I used SIESTA 5.4.2 with vdW-DF-C09 to calculate the volume per atom, density and minimum direct gap of 19 crystals that contain zirconium. The table collects the results. The mean atomic mass is listed for reference and follows from the formula alone.

```
crystal	structure	volume per atom (Å³)	density (g/cm³)	mean atomic mass (u)	minimum direct gap (eV)
ZrHf2Se6	C2/m	24.47	6.95	102.4	0.49
ZrHfSe4	P2/m	24.46	6.63	97.6	0.39
Ba2ZrPbO6	P4/mmm	15.38	7.22	66.9	1.40
SrZrO2	R3m	18.58	4.71	52.7	0.70
ZrSnPb2O6	P4mm	14.27	8.38	72.0	2.43
Sr2ZrTiO6	Pmm2	13.09	5.21	41.0	2.83
SrZrO3	P4/mbm	13.86	5.43	45.4	3.34
ZrHf2SnO8	P1	11.76	8.18	57.9	3.17
ZrO2	fluorite	10.91	6.25	41.1	3.72
Ba2ZrSnO6	P4/mmm	14.57	6.62	58.1	2.17
BaSrZrTiO6	Pmm2	13.42	5.69	46.0	2.46
Zr2SeS3	P3m1	22.75	4.35	59.6	1.02
Zr2GeO6	C222	22.04	2.94	39.0	4.59
ZrHfSeO3	Pmm2	15.52	7.07	66.1	0.98
Ba2ZrTiO6	Fm-3m	13.61	6.22	51.0	2.32
Ba2ZrHfO6	P4/mmm	14.61	7.28	64.0	3.41
SrZrO3	Pnma	13.80	5.46	45.4	3.69
BaZrAl2O6	P4/mmm	10.55	5.96	37.9	2.06
ZrHfPb2O6	P4mm	14.30	9.06	78.0	2.34
```

I find that a higher density usually goes with a higher mean atomic mass here. One deviation concerns ZrO2 and Zr2SeS3: with 6.25 g/cm³ against 4.35 g/cm³, ZrO2 has the higher density, yet its mean atomic mass, 41.1 u, is lower than the 59.6 u of Zr2SeS3. The volume per atom explains the result. For Zr2SeS3 it is 22.75 Å³, for ZrO2 only 10.91 Å³, and this outweighs the heavier atoms of Zr2SeS3, so Zr2SeS3 is the less dense of the two. The mean atomic mass of ZrHf2Se6 is 102.4 u and that of ZrHfSeO3 is 66.1 u, although the density of the two hardly differs (6.95 g/cm³ and 7.07 g/cm³). A mean density of 8.22 g/cm³ is found for the 3 crystals that contain lead, against 5.93 g/cm³ for the remaining ones. The density of ZrHfPb2O6, 9.06 g/cm³, is the highest in the table, and that of Zr2GeO6, 2.94 g/cm³, is the lowest.